We calculated the mean nearest-neighbour distance and density of states near the Fermi level of 7 crystals that contain nickel with HSE03, using the unnamed plane-wave code, and collect the results here.

<table>
<tr><th>crystal</th><th>mean nearest-neighbour distance (Å)</th><th>DOS within 0.2 eV of the Fermi level (states/eV per atom)</th></tr>
<tr><td>NiPd5C2 (C2)</td><td>1.9732</td><td>0.32</td></tr>
<tr><td>Al3CoNi2 (P-3m1)</td><td>2.4372</td><td>0.53</td></tr>
<tr><td>Al2Ni (P-62m)</td><td>2.4845</td><td>0.31</td></tr>
<tr><td>TiAl3Ni2 (P-3m1)</td><td>2.4974</td><td>0.42</td></tr>
<tr><td>Al3Ni2Ru (P-3m1)</td><td>2.5016</td><td>0.39</td></tr>
<tr><td>Al3Ni2Rh (P-3m1)</td><td>2.5055</td><td>0.44</td></tr>
<tr><td>MnAlNi2 (Heusler)</td><td>2.5331</td><td>0.26</td></tr>
</table>

Knowing the mean nearest-neighbour distance of a crystal here tells you little about its density of states near the Fermi level. The mean nearest-neighbour distance is largest for MnAlNi2, with 2.5331 Å, and smallest for NiPd5C2, with 1.9732 Å.